Listed below are 20 crystals that contain selenium together with their Young's modulus, band gap and Debye temperature, as calculated in Quantum ESPRESSO at the PBEsol level. The mean atomic mass in the table is not a calculated result. It follows directly from the chemical formula.

| crystal | mean atomic mass (u) | Young's modulus (GPa) | band gap (eV) | elastic Debye temperature (K) |
|---|---|---|---|---|
| Tl3BiSe3 (R3m) | 151.3 | 23.13 | 0.62 | 108.95 |
| Rb2Se (antifluorite) | 83.3 | 18.31 | 1.81 | 139.70 |
| Cd3HgTeSe3 (P3m1) | 112.8 | 37.54 | 0.00 | 159.84 |
| Cd3TeSeS (P3m1) | 96.0 | 40.24 | 0.00 | 178.77 |
| Mg2Hg2Se3S (Fmm2) | 89.8 | 40.38 | 0.62 | 182.33 |
| ZnHgSe2 (R3m) | 106.0 | 51.56 | 0.00 | 189.24 |
| ZnCd3TeSe2S (Amm2) | 90.0 | 44.48 | 0.00 | 192.52 |
| K8Se3S (Pm-3m) | 48.5 | 23.56 | 2.17 | 202.70 |
| MgCd3Se2S2 (Cmm2) | 72.9 | 44.10 | 1.15 | 210.59 |
| ZnCdSe2 (R3m) | 83.9 | 54.23 | 0.60 | 217.94 |
| MgPb3Se4 (Pm-3m) | 120.2 | 78.79 | 0.00 | 226.28 |
| Sn4TeSe2S (Pmmm) | 99.1 | 67.13 | 0.00 | 227.81 |
| Sr2TeSe (P4/mmm) | 95.5 | 61.79 | 1.70 | 234.43 |
| Zn3CdSe4 (Cm) | 78.1 | 62.04 | 0.93 | 240.09 |
| Zn6Te3Se2S (P3m1) | 80.4 | 66.60 | 0.40 | 247.74 |
| Y4Se3S (Pm-3m) | 78.1 | 98.95 | 0.00 | 300.88 |
| ZnBeSe2 (R3m) | 58.1 | 95.31 | 2.23 | 338.61 |
| NbSe (NiAs type) | 85.9 | 215.01 | 0.00 | 408.89 |
| Li4SeS (P4/mmm) | 23.1 | 71.35 | 2.80 | 461.68 |
| Sc2SeN (P4/mmm) | 45.7 | 215.14 | 0.00 | 560.83 |

There is a tendency, rather than a strict rule, for a higher Debye temperature to accompany a higher Young's modulus. The trend does not hold for K8Se3S and Mg2Hg2Se3S. Although the Debye temperature of K8Se3S is higher (202.70 K against 182.33 K), its Young's modulus of 23.56 GPa is lower than the 40.38 GPa of Mg2Hg2Se3S. The highest Young's modulus in the table belongs to Sc2SeN, at 215.14 GPa, and the lowest to Rb2Se, at 18.31 GPa.

Keep in mind that PBEsol usually underestimates band gaps compared with measurement. A word of caution: calculations like these cannot establish that every crystal listed can be made, and some exist only on paper.